## Calculated values of Young's modulus, maximum zone-centre phonon frequency without LO shift and minimum optical phonon frequency: crystals of space group Cm

Calculated Young's modulus, maximum zone-centre phonon frequency without LO shift and minimum optical phonon frequency are given below for 8 crystals of space group Cm. All values were obtained with PET-OMat-S using UPET.

| crystal | Young's modulus (GPa) | max. phonon at Γ, no LO shift (cm⁻¹) | min. optical phonon at Γ (cm⁻¹) |
|---|---|---|---|
| SiSnC8 | 487.78 | 1119 | 159 |
| Ti3VO8 | 153.09 | 877 | 122 |
| Si3Pb2C5 | 272.29 | 806 | 79 |
| Ta4Nb2N3 | 300.73 | 613 | 110 |
| GeSn2C | 88.90 | 515 | 37 |
| Al5GaInAs7 | 92.40 | 357 | 50 |
| Zn4Al5Au | 47.33 | 293 | 50 |
| Hg6Te5S | 33.54 | 214 | 15 |

The Young's modulus and the minimum optical phonon frequency tend to go up and down together across the table. Ti3VO8 does not follow this pattern: its minimum optical phonon frequency is higher than that of Si3Pb2C5 (122 cm⁻¹ against 79 cm⁻¹), yet its Young's modulus is lower (153.09 GPa against 272.29 GPa).